**Crystals of four elements: minimum direct gaps**

This table covers 9 crystals of four elements. The columns give minimum direct gaps, calculated with PBEsol in PySCF 2.15.1. The crystal structures were relaxed beforehand with PBE, a different method. The mean atomic mass comes from the formula, not from the calculations.

| crystal | structure | mean atomic mass (u) | minimum direct gap (eV) |
|---|---|---|---|
| AlGa2SbP2 | I-4m2 | 58.4 | 0.3 |
| LaCuSeO | P4/nmm | 74.4 | 1.4 |
| ScGaInN3 | P3m1 | 45.3 | 1.5 |
| Ca2ZrHfS6 | R3 | 54.2 | 1.6 |
| Ba2ZrTiO6 | P4mm | 51.0 | 2.3 |
| Ba2ScNbO6 | Fm-3m | 50.9 | 2.6 |
| HfTiPb2O6 | P4mm | 73.7 | 2.7 |
| CaZr2PbO6 | P4/mmm | 52.6 | 2.9 |
| La2LuYO6 | P3m1 | 63.8 | 3.6 |

The minimum direct gap and the mean atomic mass show no clear relation in this table.